For 13 films that contain nickel I calculated the density of states near the Fermi level, mean nearest-neighbour distance and work function with WC, using SIESTA, and collected the results below.

| crystal | crystal structure | film | DOS within 0.2 eV of the Fermi level (states/eV per atom) | mean nearest-neighbour distance (Å) | work function (eV) |
|---|---|---|---|---|---|
| NiCu3Pt(001) | – | 13 Å, Ni at the surface | 1.0 | 2.461 | 4.01 |
| Fe3Ni2(10-11) | R-3m | 9.9 Å | 1.2 | 2.366 | 4.15 |
| MnNi2(110) | – | 8 Å, Ni at the surface | 1.1 | 2.390 | 4.17 |
| Al2NiAg(11-20) | R-3m | 7.0 Å | 0.6 | 2.504 | 4.26 |
| NiRu(11-20) | R-3m | 5.2 Å | 2.1 | 2.450 | 4.28 |
| Al2CoNi(001) | P2_1 | 13.7 Å | 0.7 | 2.377 | 4.33 |
| FeNi(110) | – | 10 Å, Fe at the surface | 0.8 | 2.449 | 4.43 |
| AlFe2Ni3(110) | – | 10 Å, Al at the surface | 0.7 | 2.464 | 4.47 |
| VNi2(001) | Immm | 3.8 Å | 2.0 | 2.491 | 4.54 |
| NiTe(10-10) | NiAs type | 10.3 Å | 0.6 | 2.599 | 4.59 |
| NiPtSi2(100) | Pmn2_1 | 10.6 Å | 0.4 | 2.318 | 4.83 |
| CoNi2(0001) | P-3m1 | 18.0 Å | 1.2 | 2.431 | 4.88 |
| CoNiSi2(010) | Pmn2_1 | 5.1 Å | 1.0 | 2.279 | 4.89 |

Work function and density of states near the Fermi level don't follow each other in any obvious way here. The largest work function belongs to CoNiSi2(010) (4.89 eV), the smallest to NiCu3Pt(001) (4.01 eV). Look at Al2NiAg(11-20) and NiRu(11-20): work function of 4.26 eV and 4.28 eV, nearly equal, density of states near the Fermi level of 0.6 states/eV per atom and 2.1 states/eV per atom, clearly not.